### Ionisation energy, minimum direct gap and surface energy of films that contain hafnium, calculated values

We report the ionisation energy, minimum direct gap and surface energy of 6 films that contain hafnium. Each value was calculated with PBEsol, as implemented in the unnamed plane-wave code.

```
crystal	crystal structure	film	ionisation energy (eV)	minimum direct gap (eV)	surface energy (J/m²)
Na2HfZnO4(010)	C2/m	6.3 Å	4.96	2.5	1.30
Hf2CN4(10-11)	P-3m1	14.2 Å	5.60	2.7	1.01
MgHfIn2O6(11-20)	P-3m1	7.0 Å	5.89	1.8	0.86
HfTiO4(001)	C2/m	7.2 Å	6.20	3.1	1.51
HfSiO4(100)	Pmn2_1	4.5 Å	6.46	3.1	1.62
ThHfSi2O8(100)	I-4m2	3.4 Å	6.99	3.8	0.94
```

The ionisation energy mostly increases together with the minimum direct gap. The trend does not hold for Na2HfZnO4(010) and MgHfIn2O6(11-20). Although the minimum direct gap of Na2HfZnO4(010) is larger (2.5 eV compared with 1.8 eV), its ionisation energy is lower, at 4.96 eV against 5.89 eV. ThHfSi2O8(100) has the largest minimum direct gap in the table, and MgHfIn2O6(11-20) has the smallest minimum direct gap.